This table covers 19 films that contain indium. Their electron affinity, ionisation energy and mean nearest-neighbour distance were obtained from calculations with PBEsol in VASP.

| crystal | crystal structure | film | electron affinity (eV) | ionisation energy (eV) | mean nearest-neighbour distance (Å) |
|---|---|---|---|---|---|
| In5SbAs4(11-20) | R3m | 4.4 Å | 3.662 | 5.05 | 2.612 |
| In2O3(100) | C2/m | 17.4 Å | 5.686 | 6.43 | 2.090 |
| Al2InB3N6(11-20) | – | 9 Å, In at the surface | 3.400 | 4.25 | 1.615 |
| CuInS2(110) | I-42d | 9.7 Å | 4.471 | 5.14 | 2.292 |
| GaInN2(11-20) | – | 8 Å, In at the surface | 4.705 | 5.44 | 1.956 |
| AlGa2In2P5(010) | Imm2 | 6.0 Å | 5.021 | 5.20 | 2.398 |
| In2SbAs(110) | – | 9 Å, As at the surface | 4.095 | 4.72 | 2.699 |
| GaInSb2(11-20) | R3m | 4.5 Å | 3.850 | 4.85 | 2.660 |
| AlInCu2O4(010) | C2/m | 6.1 Å | 4.321 | 4.79 | 1.858 |
| In5SbP4(11-20) | R3m | 8.5 Å | 3.944 | 5.02 | 2.555 |
| AlIn2P3(010) | Cc | 7.0 Å | 3.893 | 5.38 | 2.401 |
| InP(110) | – | 8 Å, P at the surface | 3.953 | 5.23 | 2.522 |
| AlInAs2(11-20) | R3m | 10.4 Å | 4.346 | 5.14 | 2.509 |
| AlIn2Cu3O6(100) | C2/m | 7.0 Å | 5.492 | 5.65 | 1.847 |
| AlIn2Sb2P(11-20) | P3m1 | 6.5 Å | 4.624 | 5.00 | 2.606 |
| InBSbN(11-20) | P3m1 | 3.6 Å | 3.858 | 4.55 | 1.776 |
| AlIn5N6(10-10) | P31m | 10.4 Å | 4.791 | 5.41 | 2.022 |
| NaInTe2(101) | I4/mcm | 10.8 Å | 4.049 | 4.94 | 2.891 |
| InCuSe2(110) | I-42d | 6.1 Å | 4.543 | 5.17 | 2.402 |

The table shows no clear relation between the electron affinity and the mean nearest-neighbour distance. The electron affinity hardly distinguishes GaInN2(11-20) from AlIn2Sb2P(11-20), at 4.705 eV and 4.624 eV, whereas the mean nearest-neighbour distance differs clearly: 1.956 Å against 2.606 Å. The mean nearest-neighbour distance is largest for NaInTe2(101), with 2.891 Å, and smallest for Al2InB3N6(11-20), with 1.615 Å.